**Defect formation energy, maximum shift of a host atom and maximum gap near the Fermi level in a set of point defects in crystals that contain carbon**

The table covers 6 point defects in crystals that contain carbon. Its columns give the defect formation energy, maximum shift of a host atom and maximum gap near the Fermi level, computed with LDA in the unnamed code.

```
crystal  crystal structure                                               defect  defect formation energy (eV)  max. shift of a host atom (Å)  max. gap near the Fermi level (eV)
K2PdC2               P-3m1                         Pd vacancy, cell of 29 atoms                         1.709                          0.101                               1.480
CaCN2                 R-3m                    Cu interstitial, cell of 53 atoms                         3.432                          0.185                               1.830
SiSn3C4              P-43m                          C vacancy, cell of 31 atoms                         1.564                          0.154                               1.098
Si3SnC4              P-43m                  Sn-on-Si antisite, cell of 64 atoms                         2.362                          0.208                               1.641
Al4C3                 R-3m           Al vacancy (site 2 of 2), cell of 27 atoms                         4.725                          0.296                               1.748
Si7SnC8              F-43m  C vacancy (next to 3 Si and 1 Sn), cell of 31 atoms                         2.169                          0.498                               0.718
```

Crystals with a higher defect formation energy tend to have a larger maximum gap near the Fermi level as well. The rule is not strict. Compare the Al vacancy in Al4C3 and the Cu interstitial in CaCN2. The Al vacancy in Al4C3 has the higher defect formation energy, 4.725 eV against 3.432 eV. But its maximum gap near the Fermi level, 1.748 eV, is smaller than the 1.830 eV of the Cu interstitial in CaCN2.

Take the averages. The 3 crystals that contain silicon come to 1.152 eV in maximum gap near the Fermi level, and the rest to 1.686 eV. Of all the crystals here, the Cu interstitial in CaCN2 has the largest maximum gap near the Fermi level: 1.830 eV. At the other end sits the C vacancy in Si7SnC8, with 0.718 eV. Each defect carries no charge. The energies assume atoms are exchanged with the pure elements.